## Results for crystals that contain vanadium: degree of spin polarisation near the Fermi level, net spin moment per atom and density of states near the Fermi level

The following 6 crystals that contain vanadium were calculated with LDA in CP2K. The table gives their degree of spin polarisation near the Fermi level, net spin moment per atom and density of states near the Fermi level. Geometries come from a prior relaxation with r2SCAN. No calculation is needed for the mean atomic mass, which is fixed by the formula.

```
crystal,mean atomic mass (u),degree of spin polarisation (%),net moment per atom (μB),DOS within 0.2 eV of the Fermi level (states/eV per atom)
V3Ge (P6_3/mmc),56.36,3,0.05,1.5
V3Si (P6_3/mmc),45.23,4,0.06,1.5
VO2 (P4_2/mnm),27.65,83,0.32,0.5
VO2 (rutile),27.65,84,0.33,0.5
RbV2SbO6 (I-42m),40.51,1,0.05,0.4
RbV2BiO6 (I-42m),49.23,1,0.06,0.4
```

In general, a larger net spin moment per atom goes with a higher degree of spin polarisation near the Fermi level in this table. Compare RbV2BiO6 and V3Ge: the net spin moment per atom is 0.06 μB for RbV2BiO6 and 0.05 μB for V3Ge, so RbV2BiO6 has the larger net spin moment per atom. Its degree of spin polarisation near the Fermi level is nevertheless lower, at 1 % against 3 %.